### Point defects in crystals that contain indium: maximum shift of a host atom and outward shift of the neighbours

This brief covers 10 point defects in crystals that contain indium. For each, it gives maximum shift of a host atom and outward shift of the neighbours. The values come from PBEsol calculations run in VASP 6.6.1.

```
crystal     crystal structure                                                                                       defect  max. shift of a host atom (Å)  mean outward shift of neighbours (Å)
Al2GaInO6                  R3                                            Ga-on-Al antisite (site 2 of 2), cell of 40 atoms                          0.062                                 0.050
AlIn5As5P                  Cm                                            Al-on-As antisite (site 5 of 5), cell of 24 atoms                          0.082                                 0.026
GaInAs2                   R3m                                  Ga-on-As antisite (next to 1 Ga and 3 In), cell of 28 atoms                          0.114                                -0.026
InN                 rock salt                                                                 In vacancy, cell of 31 atoms                          0.156                                 0.156
Al2InSb3                 P3m1                                  In-on-Sb antisite (next to 1 Al and 3 In), cell of 24 atoms                          0.165                                -0.011
YSc4In2N7                  Cm                                                   Sc vacancy (site 4 of 4), cell of 27 atoms                          0.212                                 0.176
In2SbP                    R3m                                    P-on-In antisite (next to 3 P and 1 Sb), cell of 28 atoms                          0.245                                -0.117
In2SbAs                  P3m1                                         In vacancy (next to 1 As and 3 Sb), cell of 35 atoms                          0.569                                -0.521
AlGaIn2Sb4                R3m                                                                 Ga vacancy, cell of 31 atoms                          0.806                                -0.332
In3SbP2                  P3m1  In vacancy (next to 3 P and 1 Sb), +2% biaxial strain in the (0001) plane, cell of 23 atoms                          2.391                                -0.655
```

For maximum shift of a host atom, the In vacancy in In3SbP2 leads with 2.391 Å. The Ga-on-Al antisite in Al2GaInO6 comes last with 0.062 Å. The outward shift of the neighbours and the maximum shift of a host atom tend to move in opposite directions. Crystals with a larger outward shift of the neighbours mostly have a smaller maximum shift of a host atom. The trend fails for the Sc vacancy in YSc4In2N7 and the Al-on-As antisite in AlIn5As5P. By outward shift of the neighbours, the Sc vacancy in YSc4In2N7 is ahead: 0.176 Å against 0.026 Å. By maximum shift of a host atom, the result is larger for the Sc vacancy in YSc4In2N7: 0.212 Å against 0.082 Å. Mean maximum shift of a host atom: 0.835 Å for the 5 crystals that contain antimony, 0.125 Å for all others.